# Sheets that contain hafnium: ionisation energy and effective hole mass

The table below lists the ionisation energy and effective hole mass of 14 sheets that contain hafnium, all calculated with PBEsol in VASP 6.6.1.

```
crystal,ionisation energy (eV),hole mass (mₑ)
ZrHf4Se10,5.469,0.163
Zr2HfSnO8,7.996,2.177
Hf2SeS3,5.929,0.205
HfS2,6.293,0.238
ZrHfO4,7.896,1.708
ZrHfSn2Se8,5.795,0.253
HfO2,7.962,1.581
Hf2SnS6,6.494,0.396
Zr3HfSe6S2,5.636,0.168
HfPtSe2S2,5.426,0.193
Zr2Hf3S10,6.319,0.240
HfSn3Se4S4,6.176,0.405
ZrHf2Ti2S10,6.069,0.192
Zr2Hf2Se3S5,5.880,0.187
```

In terms of ionisation energy, the table spans from HfPtSe2S2, at 5.426 eV, up to Zr2HfSnO8, at 7.996 eV. A larger effective hole mass generally goes along with a higher ionisation energy in this set. Not every pair follows this pattern. Although ZrHfSn2Se8 has a larger effective hole mass than ZrHf2Ti2S10, 0.253 mₑ versus 0.192 mₑ, its ionisation energy of 5.795 eV is lower than that of ZrHf2Ti2S10, which is 6.069 eV. If we separate the 3 crystals that contain oxygen from the rest, their mean ionisation energy is 7.951 eV, against 5.953 eV for the others.